The table below lists the density of states near the Fermi level and maximum atomic spin moment of 14 films with (100) faces, all calculated with PBE in VASP 6.6.1. The geometries entering these calculations come from an earlier relaxation with PBEsol.

\begin{tabular}{lrrrr}
\hline
crystal & crystal structure & film & DOS within 0.2 eV of the Fermi level (states/eV per atom) & max. spin moment of an atom (μB) \\
\hline
MnGaNi2(100) & I4/mmm & 3.7 Å & 0.581 & 3.8 \\
Mn2Sb(100) & P4/nmm & 7.7 Å & 0.851 & 3.3 \\
CrNi3(100) & I4/mmm & 6.9 Å & 1.260 & 2.9 \\
Fe2Co5(100) & C2/m & 12.2 Å & 0.917 & 2.8 \\
Mn3P2Te(100) & – & 8 Å, Te at the surface & 0.714 & 2.8 \\
FeCo2Ni2(100) & – & 11 Å, Co at the surface & 1.163 & 2.7 \\
CrO2(100) & – & 9 Å, O at the surface & 0.367 & 2.2 \\
MnP(100) & – & 8 Å, P at the surface & 0.798 & 2.2 \\
CoAu3Pd(100) & – & 8 Å, Co at the surface & 1.336 & 1.9 \\
Co2NiCu(100) & I4/mmm & 3.4 Å & 1.126 & 1.8 \\
CoCu2(100) & C2/m & 12.2 Å & 0.979 & 1.6 \\
CoNiRu(100) & P2\_1/m & 8.7 Å & 1.577 & 1.4 \\
VO2(100) & P4\_2/mnm & 11.3 Å & 0.443 & 1.3 \\
CoRuSiGe(100) & P2\_1 & 13.9 Å & 0.580 & 0.6 \\
\hline
\end{tabular}

The largest maximum atomic spin moment in the table belongs to MnGaNi2(100) (3.8 μB), the smallest to CoRuSiGe(100) (0.6 μB). For these crystals, the density of states near the Fermi level and the maximum atomic spin moment appear to be unrelated.